## Films with (11-20) faces: density of states near the Fermi level and work function

All values in the table below are results of calculations with LDA in GPAW. They give the density of states near the Fermi level and work function of 16 films with (11-20) faces. The crystal structures had previously been relaxed with PBE.

| crystal | crystal structure | film | DOS within 0.2 eV of the Fermi level (states/eV per atom) | work function (eV) |
|---|---|---|---|---|
| Ge2PbC(11-20) | P-6m2 | 3.9 Å | 0.6 | 4.47 |
| Ni4As2IBr(11-20) | – | 8 Å, Br at the surface | 0.8 | 5.45 |
| CuPt(11-20) | R-3m | 6.8 Å | 0.7 | 5.03 |
| GeSn(11-20) | NiAs type | 8.2 Å | 0.6 | 4.50 |
| Sb(11-20) | R-3m | 4.4 Å | 0.3 | 4.38 |
| SrAlGe(11-20) | P-6m2 | 10.8 Å | 0.4 | 3.90 |
| MoC(11-20) | WC type | 8.7 Å | 0.5 | 4.59 |
| FeCo(11-20) | R-3m | 7.6 Å | 1.3 | 3.77 |
| AuPdSn2(11-20) | P-3m1 | 4.2 Å | 0.4 | 4.52 |
| TiMoC(11-20) | P3m1 | 4.5 Å | 0.9 | 3.83 |
| PdTe(11-20) | NiAs type | 8.4 Å | 0.5 | 5.12 |
| CoPdO2(11-20) | R-3m | 8.6 Å | 0.6 | 5.08 |
| Mo2N(11-20) | R-3m | 4.4 Å | 0.8 | 4.34 |
| Ir(11-20) | hcp | 5.5 Å | 1.7 | 5.32 |
| AlCo(11-20) | R-3m | 5.4 Å | 1.0 | 4.35 |
| CoAg(11-20) | WC type | 4.1 Å | 1.2 | 4.70 |

No systematic dependence of the work function on the density of states near the Fermi level can be discerned among the crystals listed. Of all crystals listed, Ir(11-20) has the highest density of states near the Fermi level (1.7 states/eV per atom) and Sb(11-20) the lowest (0.3 states/eV per atom). Of the crystals listed, 4 contain cobalt. Their mean density of states near the Fermi level is 1.0 states/eV per atom, while that of the others is 0.7 states/eV per atom.